# Results for crystals that contain selenium: effective hole mass and band gap

We calculate effective hole mass and band gap for 6 crystals that contain selenium with PBE+D3(BJ), using SIESTA, and list them below. The geometries are those relaxed beforehand with r2SCAN+D3(BJ). Mean atomic masses come from the chemical formulas, not from the calculations.

| crystal | structure | hole mass (mₑ) | band gap (eV) | mean atomic mass (u) |
|---|---|---|---|---|
| Ga2In2Se3S | P3m1 | 0.4 | 0.7 | 80 |
| Ga8Se5S3 | Cm | 0.4 | 1.3 | 66 |
| In4Se3S | Cm | 0.2 | 0.6 | 91 |
| Al8Se5S3 | Cm | 0.6 | 1.2 | 44 |
| In8Se5S3 | Cm | 0.2 | 0.6 | 88 |
| Al3Ga5Se8 | P3m1 | 0.4 | 1.1 | 66 |

The band gap follows no single direction through the series Al8Se5S3 1.2 eV, Ga8Se5S3 1.3 eV, In8Se5S3 0.6 eV. Sorting by mean atomic mass roughly reverses the order by band gap: the higher the mean atomic mass, the smaller the band gap, on the whole. Not every pair follows the rule. The mean atomic mass of Ga8Se5S3 is higher than that of Al8Se5S3, 66 u against 44 u, yet its band gap, 1.3 eV, is larger than that of Al8Se5S3, 1.2 eV. The mean band gap is 0.6 eV for the 3 crystals that contain indium and 1.2 eV for all others.